**Crystals that contain oxygen: maximum zone-centre phonon frequency without LO shift and mean nearest-neighbour distance**

This table gives calculated values of the maximum zone-centre phonon frequency without LO shift and mean nearest-neighbour distance for 10 crystals that contain oxygen. The calculations were carried out with PET-OMat-S in UPET.

| crystal | structure | max. phonon at Γ, no LO shift (cm⁻¹) | mean nearest-neighbour distance (Å) |
|---|---|---|---|
| W3MoO12 | P4mm | 1013 | 1.8704 |
| TiNbPb2O6 | P4/mmm | 589 | 2.1600 |
| LiGeBO4 | I-4 | 893 | 1.6029 |
| Ba2InAsO6 | P4/mmm | 691 | 2.1535 |
| Ti2CdSiO6 | P-3m1 | 745 | 1.9655 |
| NaMgVO4 | Cmcm | 899 | 1.8520 |
| CdCo3O4 | P3m1 | 535 | 2.0060 |
| KClO4 | F-43m | 1016 | 1.7558 |
| InCuO2 | P6_3/mmc | 679 | 1.9354 |
| TaNbO4 | I4_1md | 715 | 2.0240 |

The values of maximum zone-centre phonon frequency without LO shift span the interval between CdCo3O4, at 535 cm⁻¹, and KClO4, at 1016 cm⁻¹. The mean nearest-neighbour distance and the maximum zone-centre phonon frequency without LO shift tend to move in opposite directions: most crystals with a larger mean nearest-neighbour distance have a lower maximum zone-centre phonon frequency without LO shift. The comparison of W3MoO12 with LiGeBO4 runs against this pattern. Although W3MoO12 has a larger mean nearest-neighbour distance (1.8704 Å versus 1.6029 Å), its maximum zone-centre phonon frequency without LO shift of 1013 cm⁻¹ is higher than that of LiGeBO4 (893 cm⁻¹).